### C-axis phonon-limited electron mobility at 300 K and Debye temperature for a set of crystals that contain aluminium

Values of c-axis phonon-limited electron mobility at 300 K and Debye temperature for 11 crystals that contain aluminium are given below. They were calculated with Quantum ESPRESSO at the PBEsol level. Mobilities combine HSE06 bands (VASP) with GGA electron–phonon couplings (Quantum ESPRESSO).

| crystal | structure | c-axis phonon-limited electron mobility at 300 K (cm²/(V s)) | elastic Debye temperature (K) |
|---|---|---|---|
| AlB3N4 | P-4m2 | 512 | 1463.0 |
| Al4C3 | R-3m | 126 | 907.2 |
| ScAl2GaN4 | R3m | 125 | 888.2 |
| GaAl3N4 | P-4m2 | 631 | 805.8 |
| Al2InN3 | P-3m1 | 518 | 782.3 |
| AlP | wurtzite | 124 | 526.5 |
| GaAlP2 | P-4m2 | 334 | 472.1 |
| AlInP2 | P-4m2 | 432 | 375.0 |
| AlAgS2 | P3m1 | 41 | 353.9 |
| GaAlAs2 | R3m | 2962 | 353.4 |
| AlSb | wurtzite | 163 | 279.4 |

For these crystals, the c-axis phonon-limited electron mobility at 300 K and the Debye temperature appear unrelated.